Computed shear modulus, bulk modulus, density and band gap for crystals of space group P-43m

The table below lists the shear modulus, bulk modulus, density and band gap of 11 crystals of space group P-43m, calculated with PBEsol in SIESTA.

```
crystal      shear modulus (GPa)  bulk modulus (GPa)  density (g/cm³)  band gap (eV)
Li4Mg4Bi3As                 25.2               37.01              4.7          0.542
Cu4IBr3                     11.5               47.52              5.4          1.003
Ga3InAs4                    31.2               52.94              5.3          0.237
Si3Sn5                      32.5               55.47              4.8          0.000
Li4Zn4Sb3P                  33.2               58.60              4.9          0.558
Mg3Cd5Si4                   32.1               64.77              4.9          0.000
Li4Zn4SbP3                  46.0               68.56              4.2          0.370
Si4Ge3C                     64.6               96.96              3.9          0.000
Mg3ZnO4                     39.4              124.11              3.5          2.596
MgZn3O4                     38.3              153.08              5.0          1.363
Si4GeC3                    108.7              161.50              3.6          0.000
```

There is a clear tendency in the table. Crystals whose shear modulus is higher usually have a density that is lower. An exception is MgZn3O4: its shear modulus is higher than that of Li4Mg4Bi3As (38.3 GPa against 25.2 GPa), yet its density is higher (5.0 g/cm³ against 4.7 g/cm³). Start with the extremes: the density is highest for Cu4IBr3, at 5.4 g/cm³, and lowest for Mg3ZnO4, at 3.5 g/cm³.